## Volume per atom, formation energy and density of crystals of space group P-3m1 that contain gold

This table contains calculated values of volume per atom, formation energy and density for 9 crystals of space group P-3m1 that contain gold. The calculations used vdW-DF-cx and were carried out in SIESTA 5.4.2.

```
crystal,volume per atom (Å³),formation energy (eV/atom),density (g/cm³)
In2Au3,21.181,-0.1053,12.87
AuPdSn2,21.588,-0.2996,10.40
AgAuSn2,23.183,-0.0451,9.71
Cu5Au3Sn8,20.390,-0.0416,9.46
In8Cu5Au3,20.135,-0.0013,9.42
Cu5Au3Sb8,21.175,0.0920,9.23
CdAuSn2,25.217,-0.0460,9.00
InAuSn2,26.361,-0.0373,8.65
AuSn2Sb,26.804,0.0002,8.61
```

The largest value of formation energy is found for Cu5Au3Sb8, the smallest for AuPdSn2. The two values are 0.0920 eV/atom and -0.2996 eV/atom. In general, where the density is higher, the formation energy is lower. Compare Cu5Au3Sn8 (density 9.46 g/cm³, formation energy -0.0416 eV/atom) with CdAuSn2 (density 9.00 g/cm³, formation energy -0.0460 eV/atom). Here the crystal with the higher density has the higher formation energy. Splitting the table into the 3 crystals that contain copper and the remainder gives mean formation energies of 0.0164 eV/atom and -0.0888 eV/atom, respectively.